Calculated outward shift of the neighbours, maximum shift of a host atom and defect formation energy for aluminium vacancies in crystals that contain phosphorus

For this comparison I took 12 aluminium vacancies in crystals that contain phosphorus and calculated their outward shift of the neighbours, maximum shift of a host atom and defect formation energy with PBE, using the unnamed code.

```
crystal	crystal structure	defect	mean outward shift of neighbours (Å)	max. shift of a host atom (Å)	defect formation energy (eV)
Al5AsP4	R3m	Al vacancy (site 3 of 5), cell of 69 atoms	0.015	0.0	5.0
GaAlP2	Pmn2_1	Al vacancy, cell of 31 atoms	-0.057	0.1	5.0
AlInP2	R3m	Al vacancy (site 2 of 4), cell of 47 atoms	0.061	0.1	4.9
Al5As3P2	R3m	Al vacancy (site 3 of 5), cell of 69 atoms	0.038	0.2	4.9
Al3GaIn2P6	Cm	Al vacancy (site 2 of 2), cell of 35 atoms	-0.022	0.3	4.9
AlGa3P4	P-4m2	Al vacancy, cell of 31 atoms	0.008	0.1	4.6
Al3As2P	Imm2	Al vacancy (next to 2 As and 2 P), cell of 29 atoms	-0.063	0.1	4.6
Al2In2AsP3	Amm2	Al vacancy (next to 2 As and 2 P), cell of 31 atoms	-0.173	0.2	4.2
Al2GaP3	Cm	Al vacancy (site 4 of 4), cell of 23 atoms	0.296	0.9	3.9
AlGaPN	Pmm2	Al vacancy, cell of 31 atoms	0.348	0.6	3.7
Al5Sb2As2P	Cm	Al vacancy (next to 1 As, 1 P and 2 Sb), cell of 29 atoms	-0.251	0.4	2.9
Al3In3Sb2AsP3	Pmm2	Al vacancy (next to 3 P and 1 Sb), cell of 47 atoms	-0.499	2.2	1.8
```

The Al vacancy in Al3In3Sb2AsP3 has the largest maximum shift of a host atom here (2.2 Å), while the Al vacancy in Al5AsP4 sits at the other end with 0.0 Å. The maximum shift of a host atom and the defect formation energy largely move against each other: the larger the one, the lower the other, as a rule. The tendency does not hold for the Al vacancy in Al5As3P2 compared with the Al vacancy in AlGa3P4. Although the maximum shift of a host atom of the Al vacancy in Al5As3P2 is larger (0.2 Å against 0.1 Å), its defect formation energy, 4.9 eV, is higher than the 4.6 eV of the Al vacancy in AlGa3P4. Each defect is neutral, and its energy is given for atoms exchanged with the pure elements.